For this exercise we took 14 crystals of space group Pm that contain nitrogen and calculated their mean nearest-neighbour distance, band gap and density with PBE, using SIESTA. The results are in the table.

<table>
<tr><th>crystal</th><th>mean nearest-neighbour distance (Å)</th><th>band gap (eV)</th><th>density (g/cm³)</th></tr>
<tr><td>In4SbAs2N</td><td>2.48</td><td>0.00</td><td>5.605</td></tr>
<tr><td>Ga4SbAs2N</td><td>2.28</td><td>0.00</td><td>5.310</td></tr>
<tr><td>TaNb4C2N3</td><td>2.24</td><td>0.00</td><td>9.174</td></tr>
<tr><td>Al4SbAs2N</td><td>2.24</td><td>0.00</td><td>3.880</td></tr>
<tr><td>Sc6AlInN8</td><td>2.22</td><td>0.61</td><td>4.767</td></tr>
<tr><td>Ta3Nb3C4N2</td><td>2.13</td><td>0.00</td><td>10.303</td></tr>
<tr><td>CrMo3CN3</td><td>2.13</td><td>0.00</td><td>8.347</td></tr>
<tr><td>ScGa2InN4</td><td>2.02</td><td>1.47</td><td>5.411</td></tr>
<tr><td>Ga3InN4</td><td>1.99</td><td>0.81</td><td>6.105</td></tr>
<tr><td>ScAl3N4</td><td>1.92</td><td>3.53</td><td>3.250</td></tr>
<tr><td>Ge2SnN4</td><td>1.91</td><td>0.66</td><td>5.358</td></tr>
<tr><td>Zr3Si3N8</td><td>1.86</td><td>1.90</td><td>4.089</td></tr>
<tr><td>Al2BAsN4</td><td>1.77</td><td>1.30</td><td>4.115</td></tr>
<tr><td>Al2GaBN4</td><td>1.75</td><td>3.62</td><td>4.043</td></tr>
</table>

- The mean nearest-neighbour distance alone did not fix the band gap. For example, ScAl3N4 (1.92 Å) and Ge2SnN4 (1.91 Å) were very close in mean nearest-neighbour distance, but their band gap values, 3.53 eV and 0.66 eV, were clearly apart.
- The mean nearest-neighbour distance and the band gap tended to move in opposite directions. Crystals whose mean nearest-neighbour distance was larger mostly had a band gap that was smaller.
- The trend breaks for ScGa2InN4 and Ge2SnN4. Although the mean nearest-neighbour distance of ScGa2InN4 is larger (2.02 Å, compared with 1.91 Å for Ge2SnN4), the band gap of ScGa2InN4 is larger (1.47 eV, compared with 0.66 eV).
- A second case that broke the pattern involved ScAl3N4 and Al2BAsN4. For ScAl3N4 we obtained a mean nearest-neighbour distance of 1.92 Å and a band gap of 3.53 eV, and for Al2BAsN4 a mean nearest-neighbour distance of 1.77 Å and a band gap of 1.30 eV. So ScAl3N4 had the larger mean nearest-neighbour distance, but its band gap was larger.
- We split the table into two groups. The 5 crystals that contain aluminium had a mean band gap of 1.81 eV, and the rest had a mean of 0.54 eV.